Surface energy and mean nearest-neighbour distance of films that contain silicon

We look at the surface energy and mean nearest-neighbour distance of 7 films that contain silicon. The numbers are calculated, not measured. The method is PBEsol, and the program is the unnamed code.

```
crystal,crystal structure,film,surface energy (J/m²),mean nearest-neighbour distance (Å)
WSi2(001),I4/mmm,7.8 Å,2.756,2.5453
HfCo2Si2(100),I4/mmm,3.7 Å,2.625,2.3036
WMo2Si6(001),C222,13.2 Å,2.226,2.5058
Co2NiSi6(11-20),P-3m1,3.8 Å,1.790,2.2714
TaSi3Ge2C2(11-20),P3m1,5.1 Å,0.986,1.9992
Tl2HgSiTe4(001),I-42m,7.0 Å,0.545,2.7710
Ag2SiSe3(010),Cmc2_1,10.8 Å,0.196,2.3592
```

For these crystals, the mean nearest-neighbour distance and the surface energy appear unrelated.